This table holds calculated values, not measured ones: the density of states near the Fermi level, density and mean nearest-neighbour distance of 13 crystals that contain nickel, obtained with PW91 in SIESTA 5.4.2. I did not calculate the mean atomic mass. It comes directly from the chemical formula.

\begin{tabular}{lrrrr}
\hline
crystal & DOS within 0.2 eV of the Fermi level (states/eV per atom) & density (g/cm³) & mean nearest-neighbour distance (Å) & mean atomic mass (u) \\
\hline
Ni6Si2B (P-62m) & 0.468 & 7.4 & 2.24 & 46.6 \\
ZrCoNi2Si4 (Pm) & 0.486 & 5.8 & 2.35 & 47.5 \\
Ni2BrN (P3m1) & 1.054 & 6.0 & 1.99 & 52.8 \\
GaNi6Si2 (P-62m) & 0.604 & 7.7 & 2.38 & 53.1 \\
CoNiSi2Ge2 (R-3m) & 0.253 & 6.1 & 2.38 & 53.2 \\
Ni2SiGe (Pmn2\_1) & 0.284 & 6.9 & 2.34 & 54.5 \\
TiNi2IrSi4 (Pm) & 0.318 & 7.4 & 2.40 & 58.7 \\
CoNi2IrSi4 (Pm) & 0.365 & 7.7 & 2.32 & 60.1 \\
Ni2PdPtSi4 (Pm) & 0.344 & 7.9 & 2.36 & 66.4 \\
NiPd3Si3Ge (Pm) & 0.300 & 7.4 & 2.42 & 66.9 \\
GaNiCuPd (F-43m) & 0.542 & 9.4 & 2.57 & 74.6 \\
CoNiSn2 (Pnnm) & 0.640 & 8.4 & 2.59 & 88.8 \\
NiPt3Si3Ge (Pm) & 0.296 & 10.9 & 2.41 & 100.1 \\
\hline
\end{tabular}

The density of states near the Fermi level ranges from 0.253 states/eV per atom for CoNiSi2Ge2 to 1.054 states/eV per atom for Ni2BrN. Knowing the density of states near the Fermi level of a crystal in this table tells me little about its mean atomic mass. In density of states near the Fermi level, NiPd3Si3Ge and NiPt3Si3Ge are nearly twins (0.300 states/eV per atom and 0.296 states/eV per atom). In mean atomic mass they are not, with 66.9 u for NiPd3Si3Ge and 100.1 u for NiPt3Si3Ge. Averaged over the 10 crystals that contain silicon, the density of states near the Fermi level is 0.372 states/eV per atom, compared with 0.745 states/eV per atom for the remaining crystals.

Volumes calculated with PW91 are usually a little larger than measured ones, which makes the densities slightly too low. Calculations of this kind do not show whether all of these crystals can be made, and some of them exist only on paper.